# Table of calculated minimum direct gap and ionisation energy: films with (010) faces

For 19 films with (010) faces, the minimum direct gap and ionisation energy were calculated with HSE03 using VASP 6.6.1, and the results are given in the table. The crystal structures had previously been relaxed with PBE.

```json
[
  {"crystal": "ZrTiO4(010)", "crystal structure": "P2_12_12", "film": "12.8 Å", "minimum direct gap (eV)": 4.001, "ionisation energy (eV)": 7.5},
  {"crystal": "Sc2GeTe3Se(010)", "crystal structure": "Imm2", "film": "8.8 Å", "minimum direct gap (eV)": 1.104, "ionisation energy (eV)": 4.8},
  {"crystal": "TeO2(010)", "crystal structure": "P2_12_12_1", "film": "10.2 Å", "minimum direct gap (eV)": 3.889, "ionisation energy (eV)": 6.5},
  {"crystal": "ZnSnAsP(010)", "crystal structure": "Cc", "film": "12.3 Å", "minimum direct gap (eV)": 1.216, "ionisation energy (eV)": 5.3},
  {"crystal": "Ba2Sn(010)", "crystal structure": "Pnma", "film": "11.4 Å", "minimum direct gap (eV)": 0.346, "ionisation energy (eV)": 2.5},
  {"crystal": "Ba3Cd2Sb4(010)", "crystal structure": "C2/m", "film": "4.9 Å", "minimum direct gap (eV)": 1.019, "ionisation energy (eV)": 3.5},
  {"crystal": "Al2In3As4P(010)", "crystal structure": "Cm", "film": "8.4 Å", "minimum direct gap (eV)": 1.784, "ionisation energy (eV)": 5.5},
  {"crystal": "SiGe(010)", "crystal structure": "Imm2", "film": "17.8 Å, H-capped", "minimum direct gap (eV)": 1.363, "ionisation energy (eV)": 4.8},
  {"crystal": "Ge2TeS(010)", "crystal structure": "Cm", "film": "4.0 Å", "minimum direct gap (eV)": 1.704, "ionisation energy (eV)": 5.3},
  {"crystal": "AlAgSeS(010)", "crystal structure": "Cc", "film": "12.5 Å", "minimum direct gap (eV)": 2.578, "ionisation energy (eV)": 6.3},
  {"crystal": "SiGe5(010)", "crystal structure": "Imm2", "film": "18.2 Å, H-capped", "minimum direct gap (eV)": 1.314, "ionisation energy (eV)": 4.6},
  {"crystal": "SiGeN2O(010)", "crystal structure": "Cm", "film": "6.0 Å", "minimum direct gap (eV)": 2.848, "ionisation energy (eV)": 7.4},
  {"crystal": "SiO2(010)", "crystal structure": "Pna2_1", "film": "14.3 Å", "minimum direct gap (eV)": 5.187, "ionisation energy (eV)": 9.1},
  {"crystal": "GaIn2SbAs2(010)", "crystal structure": "Imm2", "film": "19.6 Å", "minimum direct gap (eV)": 0.664, "ionisation energy (eV)": 4.8},
  {"crystal": "HfO2(010)", "crystal structure": "P2_1/c", "film": "5.2 Å", "minimum direct gap (eV)": 2.882, "ionisation energy (eV)": 4.7},
  {"crystal": "TiO2(010)", "crystal structure": "Pnma", "film": "3.8 Å", "minimum direct gap (eV)": 4.867, "ionisation energy (eV)": 8.7},
  {"crystal": "TiGeO4(010)", "crystal structure": "Cmmm", "film": "16.3 Å", "minimum direct gap (eV)": 2.340, "ionisation energy (eV)": 8.6},
  {"crystal": "ZrHfO4(010)", "crystal structure": "Pmmn", "film": "7.2 Å", "minimum direct gap (eV)": 4.946, "ionisation energy (eV)": 6.9},
  {"crystal": "Sb4Te3Se3(010)", "crystal structure": "C2/m", "film": "8.3 Å", "minimum direct gap (eV)": 1.621, "ionisation energy (eV)": 5.4}
]
```

Crystals with a larger minimum direct gap tend to have a higher ionisation energy as well. The tendency does not hold for HfO2(010) and Sb4Te3Se3(010). With a minimum direct gap of 2.882 eV, HfO2(010) exceeds Sb4Te3Se3(010) (1.621 eV), but its ionisation energy, 4.7 eV, is lower than that of Sb4Te3Se3(010), 5.4 eV.

A mean ionisation energy of 8.3 eV is obtained for the 3 crystals that contain titanium, and one of 5.5 eV for the rest. The ionisation energy is highest for SiO2(010) (9.1 eV) and lowest for Ba2Sn(010) (2.5 eV). The ionisation energy of SiGeN2O(010) is 7.4 eV, that of HfO2(010) is 4.7 eV, although their minimum direct gaps are close, at 2.848 eV and 2.882 eV.